For 14 crystals that contain potassium the calculated volume per atom, longitudinal speed of sound, Grüneisen parameter and heat capacity at 300 K are given below. The calculations used PET-OMAD-S and were run in UPET.

```
crystal                   volume per atom (Å³)  longitudinal speed of sound (km/s)  Grüneisen parameter at 300 K  isobaric heat capacity at 300 K (J/(K·mol of atoms))
KMgF3 (cubic perovskite)                 12.72                                 6.5                           1.4                                                 22.16
K2MgZnF6 (Fm-3m)                         13.02                                 6.0                           1.4                                                 22.63
KAuF4 (I4/mcm)                           17.24                                 2.7                           0.9                                                 22.15
KF (rock salt)                           18.71                                 4.6                           1.7                                                 25.11
KLiSe (P4/nmm)                           23.77                                 3.9                           1.4                                                 24.01
KMgP (P4/nmm)                            24.50                                 5.2                           1.3                                                 23.70
K2Li2TeS (Imma)                          25.33                                 3.8                           1.4                                                 24.08
KZnSb (P4/nmm)                           27.90                                 3.1                           1.5                                                 25.37
KCuTe (P6_3/mmc)                         28.03                                 3.5                           1.4                                                 25.01
KLiTe (P6_3/mmc)                         30.23                                 3.3                           1.5                                                 24.68
K4BeP2 (R-3m)                            31.27                                 3.9                           1.3                                                 23.74
K4BrCl3 (Pm-3m)                          31.69                                 3.6                           1.7                                                 25.90
K7NaS4 (P-43m)                           31.69                                 4.3                           1.5                                                 25.05
K2AuSb (Cmcm)                            32.64                                 2.4                           1.8                                                 26.40
```

On the whole, the heat capacity at 300 K rises with the volume per atom: where the volume per atom is larger, the heat capacity at 300 K is mostly higher too. For K4BeP2 and KF the order is different: K4BeP2 has the larger volume per atom (31.27 Å³ versus 18.71 Å³), while its heat capacity at 300 K (23.74 J/(K·mol of atoms)) is lower than that of KF (25.11 J/(K·mol of atoms)). Among the 4 crystals that contain fluorine, the mean volume per atom is 15.42 Å³, compared with 28.70 Å³ for the remaining ones. The volume per atom is largest for K2AuSb, with 32.64 Å³, and smallest for KMgF3, with 12.72 Å³.